Using PBE in FLEUR, we obtained the densities of states near the Fermi level of 8 crystals that contain indium. The table shows them. Before these calculations, all structures had been relaxed with PBEsol. Unlike the other columns, the mean atomic mass needs no calculation. The formula gives it.

```
crystal           mean atomic mass (u)  DOS within 0.2 eV of the Fermi level (states/eV per atom)
Y2In3Cd3 (P-6m2)                   107                                                      0.552
AlIn3Sb4 (Pmmm)                    107                                                      0.476
In2SbP (P3m1)                       96                                                      0.053
In3Ni2 (P-3m1)                      92                                                      0.336
InNi (WC type)                      87                                                      0.584
In2Ni3Ag (P-6m2)                    86                                                      0.573
GaInP2 (R-3m)                       62                                                      0.530
Ga2InAsN2 (P3m1)                    60                                                      0.090
```

No clear trend connects the density of states near the Fermi level with the mean atomic mass in this set. The density of states near the Fermi level is highest for InNi, at 0.584 states/eV per atom, and lowest for In2SbP, at 0.053 states/eV per atom.